Table of band gap, Young's modulus and Poisson's ratio for crystals of two elements

For 10 crystals of two elements I computed band gap, Young's modulus and Poisson's ratio at the r2SCAN level in VASP 6.6.1. The table gives the values.

| crystal | band gap (eV) | Young's modulus (GPa) | Poisson's ratio |
|---|---|---|---|
| TaO (Pm-3m) | 0.000 | 439.81 | 0.241 |
| HfB (rock salt) | 0.000 | 238.62 | 0.278 |
| Co3Au (Cu3Au type) | 0.000 | 224.95 | 0.294 |
| Si7C (Amm2) | 0.000 | 183.88 | 0.212 |
| Ga2Ru (Fddd) | 0.270 | 254.69 | 0.265 |
| Si3Ge (Fmm2) | 0.333 | 125.54 | 0.249 |
| MgS2 (C2/m) | 1.402 | 56.91 | 0.352 |
| GaP (P4_2/mnm) | 1.433 | 108.16 | 0.280 |
| SnO2 (P4_2/mnm) | 1.732 | 258.87 | 0.299 |
| AlAs (P4_2/mnm) | 1.784 | 62.68 | 0.350 |

As a rule, the Poisson's ratio is higher where the band gap is larger, though not in every case. An exception is Si3Ge: its band gap (0.333 eV) is larger than that of Co3Au (0.000 eV), yet its Poisson's ratio (0.249) is lower than that of Co3Au (0.294). I record a further deviation for SnO2 relative to MgS2: the band gap of SnO2 (1.732 eV) is larger than that of MgS2 (1.402 eV), whereas the Poisson's ratio of SnO2 (0.299) is lower than that of MgS2 (0.352).